# Table of elastic constant C11, elastic constant C44 and shear modulus: crystals of four elements

Using the unnamed code at the PBEsol level, I obtained the elastic constant C11, elastic constant C44 and shear modulus of 12 crystals of four elements, as listed below.

```
crystal,structure,C11 (GPa),C44 (GPa),shear modulus (GPa)
SrAlGaS4,P4/nbm,64,21.48,24
Ga6Sb2AsP3,P3m1,127,35.21,40
KTi2PC,P4mm,134,1.36,15
Ba3In2Cl2O5,I4/mmm,137,26.20,34
ScCu2N2Cl,P-6m2,198,32.99,48
TiAl5AgMo,P4/mmm,208,86.23,77
MnAlFeAu,F-43m,208,100.03,57
Lu6AlGaO12,R-3,290,69.43,73
ZrHf2TiN4,P4mm,494,129.52,168
HfTaNb2N4,P4mm,515,90.67,141
TiNb2CN2,I4/mmm,541,125.37,166
TaWMoN3,R3,657,164.04,203
```

The shear modulus ranges from 15 GPa for KTi2PC up to 203 GPa for TaWMoN3. In most cases, the crystal with the higher shear modulus also has the higher elastic constant C44. Not every pair follows this. For TiAl5AgMo the shear modulus is 77 GPa and for MnAlFeAu it is 57 GPa, so TiAl5AgMo has the higher shear modulus, yet the elastic constant C44 of TiAl5AgMo, 86.23 GPa, is lower than that of MnAlFeAu, 100.03 GPa. Averaged over the 5 crystals that contain nitrogen, the shear modulus is 145 GPa. The remaining crystals average 46 GPa. Some of these crystals exist only on paper, and calculations like mine do not show which of them can be made.